**Calculated formation energy, band gap, density and volume per atom for crystals of 5 elements**

Each row is one of 8 crystals of 5 elements, with its calculated formation energy, band gap, density and volume per atom. The method was BLYP, and the program was SIESTA 5.4.2.

| crystal | structure | formation energy (eV/atom) | band gap (eV) | density (g/cm³) | volume per atom (Å³) |
|---|---|---|---|---|---|
| MnFeCo2Ni2Pt2 | Pmmm | −0.16 | 0.0 | 11.5 | 13.2 |
| YAl2Ga4InN8 | Cm | −0.84 | 1.5 | 5.1 | 13.3 |
| Ca2Mg2CdCuS6 | P31m | −1.30 | 0.0 | 2.9 | 23.4 |
| AlGa2In3Cu6O12 | P-31m | −1.34 | 0.3 | 5.6 | 13.3 |
| Al2GaIn3Cu6O12 | P-31m | −1.46 | 0.4 | 5.5 | 13.1 |
| SrCaTiSnO6 | Pmmm | −2.74 | 2.1 | 4.9 | 13.4 |
| KNaTaNbO6 | R3 | −2.80 | 2.2 | 5.4 | 13.3 |
| HfTiAlCuO6 | R3 | −2.81 | 1.1 | 6.2 | 11.0 |

At the top for density stands MnFeCo2Ni2Pt2, with 11.5 g/cm³. At the bottom stands Ca2Mg2CdCuS6, with 2.9 g/cm³. Sort the rows by density, and the volume per atom mostly falls. MnFeCo2Ni2Pt2 and Al2GaIn3Cu6O12 go against this. MnFeCo2Ni2Pt2 has the higher density (11.5 g/cm³ against 5.5 g/cm³) but the larger volume per atom (13.2 Å³ against 13.1 Å³). Why is MnFeCo2Ni2Pt2 the denser one? Its atoms are heavier on average, 92 u against 43 u for Al2GaIn3Cu6O12. That outweighs the larger volume per atom of MnFeCo2Ni2Pt2, since density is mass over volume.

BLYP usually gives band gaps below the measured values.